### Defect formation energy and maximum gap near the Fermi level of hydrogen vacancies

Each row of the table is one of 6 hydrogen vacancies. The columns give the defect formation energy and maximum gap near the Fermi level from rev-vdW-DF2 calculations. VASP 6.6.1 was used for all of them.

<table>
<tr><th>crystal</th><th>crystal structure</th><th>defect</th><th>defect formation energy (eV)</th><th>max. gap near the Fermi level (eV)</th></tr>
<tr><td>AlHO2</td><td>Cmc2_1</td><td>H vacancy, cell of 31 atoms</td><td>2.994</td><td>5.125</td></tr>
<tr><td>CdH2O2</td><td>P-3m1</td><td>H vacancy, cell of 29 atoms</td><td>2.752</td><td>1.591</td></tr>
<tr><td>Mg2H2O3</td><td>P-3m1</td><td>H vacancy, cell of 27 atoms</td><td>2.712</td><td>3.932</td></tr>
<tr><td>Mg3H4O5</td><td>P-3m1</td><td>H vacancy (site 1 of 2), cell of 47 atoms</td><td>2.689</td><td>3.818</td></tr>
<tr><td>NiH2O2</td><td>P-3m1</td><td>H vacancy, +0.75% biaxial strain in the (0001) plane, cell of 44 atoms</td><td>0.993</td><td>0.617</td></tr>
<tr><td>MnH2O2</td><td>C2/m</td><td>H vacancy, cell of 29 atoms</td><td>0.153</td><td>0.497</td></tr>
</table>

Of all crystals in the table, the H vacancy in AlHO2 has the largest maximum gap near the Fermi level, at 5.125 eV. The smallest maximum gap near the Fermi level belongs to the H vacancy in MnH2O2, at 0.497 eV. Crystals with a larger maximum gap near the Fermi level mostly have a higher defect formation energy as well. This is a tendency, not a strict rule. An exception appears with the H vacancy in Mg2H2O3 and the H vacancy in CdH2O2. Of the two, the H vacancy in Mg2H2O3 has the larger maximum gap near the Fermi level: 3.932 eV versus 1.591 eV. Its defect formation energy, however, is lower: 2.712 eV versus 2.752 eV.